For 7 crystals that contain sodium, the density, volume per atom, band gap and formation energy were calculated with PBE+SOC, using SIESTA, and are collected in the table below.

| crystal | structure | density (g/cm³) | volume per atom (Å³) | band gap (eV) | formation energy (eV/atom) |
|---|---|---|---|---|---|
| NaSr | CsCl type | 2.1 | 44.3 | 0.00 | -0.02 |
| RbNaH2 | P4/mmm | 2.1 | 22.0 | 2.06 | -0.18 |
| NaLiMg2Pd2H6 | P-3m1 | 3.5 | 11.7 | 0.00 | -0.22 |
| Ba2NaLiPd2H6 | P-3m1 | 4.6 | 15.6 | 1.33 | -0.53 |
| NaClF2 | R-3m | 2.4 | 16.7 | 2.56 | -1.63 |
| NaBrF2 | R-3m | 3.0 | 19.5 | 2.31 | -1.71 |
| NaIF2 | R-3m | 3.3 | 23.8 | 2.08 | -1.79 |

As a tendency, a higher formation energy goes with a smaller band gap. A few crystals may depart from it. Not every pair follows the tendency. NaClF2 has the higher formation energy (-1.63 eV/atom, compared with -1.79 eV/atom for NaIF2), yet its band gap is larger (2.56 eV, compared with 2.08 eV). Averaged over the 3 crystals that contain fluorine, the band gap comes to 2.32 eV, compared with 0.85 eV for the rest.